### Table of formation energy, density and volume per atom for crystals that contain tantalum

The following entries cover 8 crystals that contain tantalum. Their formation energy, density and volume per atom are calculated values, obtained with r2SCAN in VASP. The mean atomic mass requires no calculation beyond the formula itself.

| crystal | formation energy (eV/atom) | mean atomic mass (u) | density (g/cm³) | volume per atom (Å³) |
|---|---|---|---|---|
| Ta3C2N (R32) | -0.6581 | 96.8 | 14.3 | 11.27 |
| Ta2MoN3 (P3) | -1.0277 | 83.3 | 12.3 | 11.24 |
| Ta2VN3 (P-6) | -1.2660 | 75.8 | 11.7 | 10.72 |
| TaSiAs (P4/nmm) | -0.5435 | 94.7 | 9.8 | 16.11 |
| Ta2Nb3P5 (Immm) | -0.6185 | 79.5 | 8.1 | 16.36 |
| Ba2TaFeO6 (Fm-3m) | -2.9519 | 60.7 | 7.5 | 13.38 |
| ZrTaSi2 (P4/mmm) | -0.3766 | 82.1 | 7.5 | 18.13 |
| K3TaBi2O9 (P4/mmm) | -1.7977 | 57.3 | 6.8 | 14.03 |

A higher density generally goes with a higher mean atomic mass in this table, with some exceptions. Compared with ZrTaSi2, Ta2VN3 has the higher density (11.7 g/cm³ against 7.5 g/cm³) and yet the lower mean atomic mass (75.8 u against 82.1 u). Density equals mean atomic mass divided by volume per atom. For ZrTaSi2 the volume per atom is 18.13 Å³, against 10.72 Å³ for Ta2VN3, and this is enough to make ZrTaSi2 the less dense crystal even though its atoms are heavier. The density ranges from 6.8 g/cm³ for K3TaBi2O9 to 14.3 g/cm³ for Ta3C2N. Among the entries, 3 crystals contain nitrogen. Their mean density is 12.8 g/cm³, while that of the others is 7.9 g/cm³.